# Density and volume per atom of crystals of space group P6_3/mmc

Let's look at 12 crystals of space group P6_3/mmc. We use the unnamed code with PBE to calculate their density and volume per atom, and the table sums them up. We don't compute the mean atomic mass. It follows directly from the chemical formula. PBE usually gives volumes slightly larger than measured, and so densities slightly too low.

| crystal | mean atomic mass (u) | density (g/cm³) | volume per atom (Å³) |
|---|---|---|---|
| WPb3 | 201.36 | 13.0 | 25.7 |
| In2Ge | 100.76 | 6.6 | 25.3 |
| S | 32.06 | 2.3 | 22.7 |
| InP | 72.90 | 5.6 | 21.7 |
| LiSiS3 | 26.24 | 2.1 | 20.3 |
| Hf3Be | 136.12 | 11.9 | 19.0 |
| CaH | 20.54 | 1.9 | 18.1 |
| Ti3W | 81.86 | 8.1 | 16.9 |
| LiBiO | 77.31 | 7.6 | 16.9 |
| Y2RhC3 | 52.79 | 6.1 | 14.3 |
| MgH | 12.66 | 1.7 | 12.7 |
| BeH | 5.01 | 1.4 | 6.2 |

WPb3 has the highest density in the table, 13.0 g/cm³, and BeH has the lowest, 1.4 g/cm³. The table shows a clear tendency. Crystals whose density is higher mostly have a mean atomic mass that is higher too. Take Ti3W and In2Ge. The density of Ti3W is higher, 8.1 g/cm³ against 6.6 g/cm³, but its mean atomic mass, 81.86 u, is lower than that of In2Ge, 100.76 u. The volume per atom settles it: 25.3 Å³ for In2Ge and 16.9 Å³ for Ti3W. Density divides the mean atomic mass by that volume, so even with heavier atoms, In2Ge ends up the less dense of the two. In the series BeH 1.4 g/cm³, MgH 1.7 g/cm³, CaH 1.9 g/cm³, one element moves down its group, and the density climbs at every step. We get a mean density of 1.7 g/cm³ for the 3 crystals that contain hydrogen and 7.0 g/cm³ for all the others.